**Table of crystals with the rock-salt structure with bulk modulus and lattice parameter a**

The table below lists the bulk modulus and lattice parameter a of 10 crystals with the rock-salt structure, all calculated with MACE-MPA-0 in MACE 0.3.16.

```json
[
  {"crystal": "InTe", "bulk modulus (GPa)": 36, "a (Å)": 6.296},
  {"crystal": "NdS", "bulk modulus (GPa)": 83, "a (Å)": 5.754},
  {"crystal": "ZnO", "bulk modulus (GPa)": 183, "a (Å)": 4.334},
  {"crystal": "GeSe", "bulk modulus (GPa)": 62, "a (Å)": 5.662},
  {"crystal": "AsTe", "bulk modulus (GPa)": 55, "a (Å)": 5.914},
  {"crystal": "SiC", "bulk modulus (GPa)": 201, "a (Å)": 4.089},
  {"crystal": "NdSe", "bulk modulus (GPa)": 68, "a (Å)": 5.978},
  {"crystal": "NdTe", "bulk modulus (GPa)": 57, "a (Å)": 6.358},
  {"crystal": "BAs", "bulk modulus (GPa)": 147, "a (Å)": 4.665},
  {"crystal": "ZrC", "bulk modulus (GPa)": 277, "a (Å)": 4.729}
]
```

Of all the entries, InTe has the lowest bulk modulus (36 GPa), while ZrC has the highest (277 GPa). On the whole, bulk modulus and lattice parameter a move in opposite directions here. Where the bulk modulus is higher, the lattice parameter a is usually smaller. For ZrC and ZnO, the bulk modulus is 277 GPa and 183 GPa, and the lattice parameter a is 4.729 Å and 4.334 Å. Here the crystal with the higher bulk modulus has the larger lattice parameter a, against the tendency. A clean example is NdS 83 GPa, NdSe 68 GPa, NdTe 57 GPa: one element runs down its group and the bulk modulus decreases steadily.